### Table of band gap and maximum zone-centre phonon frequency without LO shift for crystals of space group R-3m that contain nitrogen

The following data cover 10 crystals of space group R-3m that contain nitrogen. For each, the table gives the band gap and maximum zone-centre phonon frequency without LO shift, calculated with PBE in SIESTA.

| crystal | band gap (eV) | max. phonon at Γ, no LO shift (cm⁻¹) |
|---|---|---|
| TiMoN2 | 0.000 | 580.29 |
| TiPtN2 | 0.000 | 494.31 |
| GeSnN2 | 0.000 | 491.56 |
| GaBiN2 | 0.000 | 457.06 |
| ScBN2 | 0.161 | 722.82 |
| ZnGeN2 | 0.577 | 612.31 |
| Sc2Al2InN5 | 1.432 | 700.40 |
| ScGaN2 | 1.482 | 615.71 |
| YGaN2 | 1.560 | 565.22 |
| Sr2BIN2 | 2.475 | 1721.77 |

The band gap and the maximum zone-centre phonon frequency without LO shift tend to go together here. Where the band gap is larger, the maximum zone-centre phonon frequency without LO shift is mostly higher as well. YGaN2 and ScBN2 show an exception. The band gap is larger for YGaN2 (1.560 eV, against 0.161 eV for ScBN2), yet the maximum zone-centre phonon frequency without LO shift of YGaN2 is lower: 565.22 cm⁻¹ against 722.82 cm⁻¹.